What follows is a table of 12 crystals of space group P6_3mc. The band gaps in it were calculated at the PBEsol level with FLEUR MaX-R8.1. The crystal structures were relaxed beforehand with r2SCAN, not with the method used for these values. Only the mean atomic mass is not a result of the calculations, since it is just the formula weight divided by the number of atoms.

```
crystal  mean atomic mass (u)  band gap (eV)
Si2GeC3                    27           1.64
YAlCO                      36           1.29
CaAlAsO                    39           2.04
MoN                        55           0.00
YInCO                      58           1.06
KSnP                       63           0.78
SiSn                       73           0.27
KSnAs                      78           0.34
KSnSb                      93           0.26
ScAuGe                    105           0.00
HgS                       116           0.00
LaAuGe                    136           0.00
```

In KSnP 0.78 eV, KSnAs 0.34 eV, KSnSb 0.26 eV, one element is replaced by heavier members of the same group, and each step gives a smaller value of the band gap. As a rough rule, crystals with a larger band gap here tend to have a lower mean atomic mass, though not in every case. KSnAs and MoN go against the trend. The band gap is larger for KSnAs (0.34 eV versus 0.00 eV), but the mean atomic mass of KSnAs (78 u) is higher than that of MoN (55 u). Averaged over the 3 crystals that contain oxygen, the band gap comes to 1.46 eV, compared with 0.37 eV for the remaining ones.